# Maximum atomic spin moments computed for a set of crystals of three elements

The table lists the maximum atomic spin moments of 8 crystals of three elements, calculated with r2SCAN in VASP. Structure relaxation had been done separately with LDA. The mean atomic mass is not a result of the calculations but follows from the formula.

```
crystal           max. spin moment of an atom (μB)  mean atomic mass (u)
NbVO4 (P-4m2)                                1.812                 34.64
Mn2P2O7 (P2_1/c)                             4.567                 25.80
Fe3NiB2 (Fmm2)                               2.397                 41.31
NaGdS2 (R-3m)                                6.764                 61.09
NaErS2 (R-3m)                                2.919                 63.59
Co3Ni3Pt2 (P4mm)                             2.003                 92.88
Fe5Ni2Pt3 (P2/m)                             3.042                 98.19
Co7Si2Ge2 (P3m1)                             1.531                 55.81
```

The maximum atomic spin moment and the mean atomic mass appear unrelated across these crystals. The largest maximum atomic spin moment in the table belongs to NaGdS2, at 6.764 μB, and the smallest to Co7Si2Ge2, at 1.531 μB.